The values below are Poisson's ratio and formation energy of 10 crystals that contain lithium, computed with PBEsol as implemented in Quantum ESPRESSO 7.5.

| crystal | Poisson's ratio | formation energy (eV/atom) |
|---|---|---|
| LiAgSe (half-Heusler) | 0.34 | -0.643 |
| Li2GaPd (F-43m) | 0.32 | -0.541 |
| LiNi3H4 (Pm-3m) | 0.30 | -0.237 |
| Li2AgGe (F-43m) | 0.27 | -0.346 |
| NaLi2F3 (Immm) | 0.26 | -2.830 |
| Li2CuSb (F-43m) | 0.23 | -0.434 |
| LiZnN (half-Heusler) | 0.20 | -0.355 |
| NaLi2LaBi2 (P-3m1) | 0.19 | -0.727 |
| Li2HF (C2/m) | 0.16 | -1.691 |
| BaCaLi2H6 (Fm-3m) | 0.11 | -0.533 |

The data give no sign of a clear connection between Poisson's ratio and formation energy. A mean Poisson's ratio of 0.19 holds for the 3 crystals that contain hydrogen, and a mean of 0.26 for all others.